# Results for crystals that contain nitrogen: effective electron mass, effective hole mass and minimum direct gap

For 6 crystals that contain nitrogen, the effective electron mass, effective hole mass and minimum direct gap were calculated with HSE06, using VASP, and the results are collected in the table. The structures used here had been relaxed beforehand with a different method, r2SCAN. Mean atomic masses were worked out from the formulas and do not depend on the method of calculation.

| crystal | electron mass (mₑ) | mean atomic mass (u) | hole mass (mₑ) | minimum direct gap (eV) |
|---|---|---|---|---|
| ScIn5N6 (P3m1) | 0.1 | 58.6 | 0.398 | 1.22 |
| ScIn2N3 (Immm) | 0.2 | 52.8 | 0.438 | 2.38 |
| ScGa5N6 (P3m1) | 0.2 | 39.8 | 0.731 | 3.31 |
| Al2PN (Pmc2_1) | 0.3 | 24.7 | 0.437 | 1.56 |
| Si2GeSn3N8 (Cm) | 0.3 | 42.6 | 0.697 | 2.40 |
| YSc2In2N5 (R3m) | 0.6 | 47.8 | 0.411 | 2.84 |

In most pairs of crystals, the one with the larger minimum direct gap also has the larger effective hole mass. YSc2In2N5 and ScIn2N3 go against this tendency: YSc2In2N5 has the larger minimum direct gap (2.84 eV against 2.38 eV), yet its effective hole mass is smaller, 0.411 mₑ against 0.438 mₑ. Averaged over the 3 crystals that contain indium, the effective hole mass is 0.416 mₑ, and over the remaining ones it is 0.622 mₑ. Of all crystals in the table, ScGa5N6 has the largest effective hole mass, at 0.731 mₑ, and ScIn5N6 the smallest, at 0.398 mₑ. ScIn2N3 and Si2GeSn3N8 sit almost level in minimum direct gap (2.38 eV and 2.40 eV), while their effective hole mass values, 0.438 mₑ and 0.697 mₑ, are well apart.